# Data for crystals that contain barium: band gap and volume per atom

The table below lists the band gap and volume per atom of 8 crystals that contain barium, as calculated with PBE in VASP.

```
crystal              band gap (eV)  volume per atom (Å³)
BaLaAl2Ge2 (Pmm2)             0.00                  26.0
Ba2Hf2N3Cl3 (P-4m2)           0.28                  21.4
BaSn5 (P6/mmm)                0.00                  32.7
BaZrIr6Si4 (P6/mmm)           0.00                  16.8
BaSr2P2O8 (R-3m)              5.29                  13.9
BaSrIn4Sb4 (P-3m1)            0.00                  36.0
BaSr2Zr3O9 (P-3m1)            3.25                  14.7
BaZn2 (Imma)                  0.00                  28.7
```

For most entries, a larger band gap is accompanied by a smaller volume per atom. An exception is found in Ba2Hf2N3Cl3 and BaZrIr6Si4: Ba2Hf2N3Cl3 has the larger band gap of the two (0.28 eV against 0.00 eV), yet its volume per atom is larger than that of BaZrIr6Si4 (21.4 Å³ against 16.8 Å³). BaSrIn4Sb4 is found to have the largest volume per atom in the table (36.0 Å³), while BaSr2P2O8 has the smallest (13.9 Å³).

It is usual for PBE to give volumes slightly above the measured ones. The densities are then slightly underestimated. Calculations of this kind do not show whether all of these crystals can be made, and some of them exist only on paper.